### Results for crystals that contain arsenic: Debye temperature, minimum direct gap, elastic constant C44 and elastic constant C12

Listed here are Debye temperature, minimum direct gap, elastic constant C44 and elastic constant C12 for 8 crystals that contain arsenic. They were obtained from calculations with VASP at the PBE level.

```
crystal	structure	elastic Debye temperature (K)	minimum direct gap (eV)	C44 (GPa)	C12 (GPa)
In4AsP3	P-43m	274.18	0.2	39	43.70
K2Sn2SbAs	P3m1	184.84	0.4	13	14.56
Al2InAs3	P3m1	317.65	0.6	30	37.53
Mg3As2	P-3m1	308.98	0.9	23	45.94
Sr4As2O	I4/mmm	293.99	1.2	28	17.17
Al4AsP3	P-43m	490.28	1.3	58	58.05
NaBeAs	P6_3/mmc	401.29	1.3	17	33.92
SrNbAsO6	P312	420.97	2.3	36	113.48
```

Crystals with a higher elastic constant C44 tend to have a higher elastic constant C12 as well, though not in every case. Al2InAs3 and Mg3As2 do not follow this tendency. Al2InAs3 has the higher elastic constant C44 (30 GPa against 23 GPa), but its elastic constant C12 (37.53 GPa) is lower than that of Mg3As2 (45.94 GPa). The elastic constant C12 ranges from 14.56 GPa for K2Sn2SbAs to 113.48 GPa for SrNbAsO6.